In this exercise we examine 9 crystals that contain tellurium. The table reports their Poisson's ratio and minimum optical phonon frequency, each calculated with PET-MAD-S 1.6+D3(BJ) as implemented in UPET.

| crystal | structure | Poisson's ratio | min. optical phonon at Γ (cm⁻¹) |
|---|---|---|---|
| BaLiTeF | P4/nmm | 0.24 | 73.39 |
| ZnTe | wurtzite | 0.29 | 45.15 |
| GaIn3Te4 | Pm | 0.26 | 35.29 |
| Zn4HgTe5 | Imm2 | 0.30 | 28.22 |
| Cs2HgTe2 | Pbam | 0.32 | 22.37 |
| In8Te2Se3S3 | Pm | 0.28 | 17.67 |
| WMoTe2Se2 | Pmn2_1 | 0.24 | 17.18 |
| Bi5SbTe6 | P3m1 | 0.28 | 16.07 |
| MoTeSe | Pmn2_1 | 0.29 | 12.39 |

No clear tendency links the minimum optical phonon frequency with the Poisson's ratio in this set of crystals.